### Formation energy, mean nearest-neighbour distance and density of crystals of three elements

MACE-MPA-0 calculations in MACE give the formation energy, mean nearest-neighbour distance and density of the 17 crystals of three elements listed here. Mean atomic masses are taken from the formulas, not from the calculations.

```json
[
  {"crystal": "Co3Ni3Mo2", "structure": "Pmmm", "formation energy (eV/atom)": 0.0242, "mean atomic mass (u)": 68.1, "mean nearest-neighbour distance (Å)": 2.520, "density (g/cm³)": 9.63},
  {"crystal": "In3AuSn4", "structure": "C2/m", "formation energy (eV/atom)": 0.0225, "mean atomic mass (u)": 127.0, "mean nearest-neighbour distance (Å)": 2.967, "density (g/cm³)": 7.39},
  {"crystal": "AlCoAg", "structure": "I4mm", "formation energy (eV/atom)": -0.0774, "mean atomic mass (u)": 64.6, "mean nearest-neighbour distance (Å)": 2.523, "density (g/cm³)": 7.63},
  {"crystal": "Cu3AsS4", "structure": "P-43m", "formation energy (eV/atom)": -0.2019, "mean atomic mass (u)": 49.2, "mean nearest-neighbour distance (Å)": 2.293, "density (g/cm³)": 4.37},
  {"crystal": "CoNiSi", "structure": "Amm2", "formation energy (eV/atom)": -0.4455, "mean atomic mass (u)": 48.6, "mean nearest-neighbour distance (Å)": 2.286, "density (g/cm³)": 7.24},
  {"crystal": "Pb4Te3Se", "structure": "P4/mmm", "formation energy (eV/atom)": -0.4488, "mean atomic mass (u)": 161.3, "mean nearest-neighbour distance (Å)": 3.204, "density (g/cm³)": 7.83},
  {"crystal": "Cd4Se3S", "structure": "Pm-3m", "formation energy (eV/atom)": -0.4879, "mean atomic mass (u)": 89.8, "mean nearest-neighbour distance (Å)": 2.844, "density (g/cm³)": 6.49},
  {"crystal": "Mn3AlPt4", "structure": "Im-3m", "formation energy (eV/atom)": -0.5457, "mean atomic mass (u)": 121.5, "mean nearest-neighbour distance (Å)": 2.687, "density (g/cm³)": 13.51},
  {"crystal": "BaNi2As2", "structure": "I4/mmm", "formation energy (eV/atom)": -0.6510, "mean atomic mass (u)": 80.9, "mean nearest-neighbour distance (Å)": 2.575, "density (g/cm³)": 6.65},
  {"crystal": "Ti2AlC", "structure": "P6_3/mmc", "formation energy (eV/atom)": -0.7394, "mean atomic mass (u)": 33.7, "mean nearest-neighbour distance (Å)": 2.298, "density (g/cm³)": 4.04},
  {"crystal": "Li5NCl2", "structure": "R-3m", "formation energy (eV/atom)": -1.1630, "mean atomic mass (u)": 15.0, "mean nearest-neighbour distance (Å)": 2.191, "density (g/cm³)": 1.83},
  {"crystal": "ZnSn2O3", "structure": "Immm", "formation energy (eV/atom)": -1.2418, "mean atomic mass (u)": 58.5, "mean nearest-neighbour distance (Å)": 2.143, "density (g/cm³)": 5.88},
  {"crystal": "RbYTe2", "structure": "P6_3/mmc", "formation energy (eV/atom)": -1.4317, "mean atomic mass (u)": 107.4, "mean nearest-neighbour distance (Å)": 3.262, "density (g/cm³)": 4.67},
  {"crystal": "Hf4CN3", "structure": "Pm-3m", "formation energy (eV/atom)": -1.6710, "mean atomic mass (u)": 96.0, "mean nearest-neighbour distance (Å)": 2.273, "density (g/cm³)": 13.58},
  {"crystal": "Hf5CN4", "structure": "R-3m", "formation energy (eV/atom)": -1.6792, "mean atomic mass (u)": 96.0, "mean nearest-neighbour distance (Å)": 2.264, "density (g/cm³)": 13.52},
  {"crystal": "MgGeO3", "structure": "R32", "formation energy (eV/atom)": -2.2246, "mean atomic mass (u)": 29.0, "mean nearest-neighbour distance (Å)": 1.953, "density (g/cm³)": 4.80},
  {"crystal": "Ba2Sn3O8", "structure": "C2/m", "formation energy (eV/atom)": -2.2274, "mean atomic mass (u)": 58.4, "mean nearest-neighbour distance (Å)": 2.170, "density (g/cm³)": 5.78}
]
```

The mean atomic mass mostly rises with the density: a higher density tends to mean a higher mean atomic mass. AlCoAg and RbYTe2 run against this: AlCoAg has the higher density (7.63 g/cm³ against 4.67 g/cm³), yet its mean atomic mass is lower (64.6 u against 107.4 u). The lower density of RbYTe2 compared with AlCoAg comes from its volume per atom, 38.2 Å³ against 14.1 Å³. This more than offsets its heavier atoms. One more counterexample is given by Hf4CN3 and Pb4Te3Se. The density of Hf4CN3, 13.58 g/cm³, is higher than the 7.83 g/cm³ of Pb4Te3Se, yet the mean atomic mass of Hf4CN3, 96.0 u, is lower than the 161.3 u of Pb4Te3Se. Pb4Te3Se has heavier atoms than Hf4CN3 and is still less dense. Each atom of Pb4Te3Se occupies 34.2 Å³, each atom of Hf4CN3 only 11.7 Å³, and this difference in volume decides the density. Hf4CN3 has the highest density, 13.58 g/cm³, and Li5NCl2 the lowest, 1.83 g/cm³. The 3 crystals that contain carbon have a mean density of 10.38 g/cm³, the others one of 6.69 g/cm³.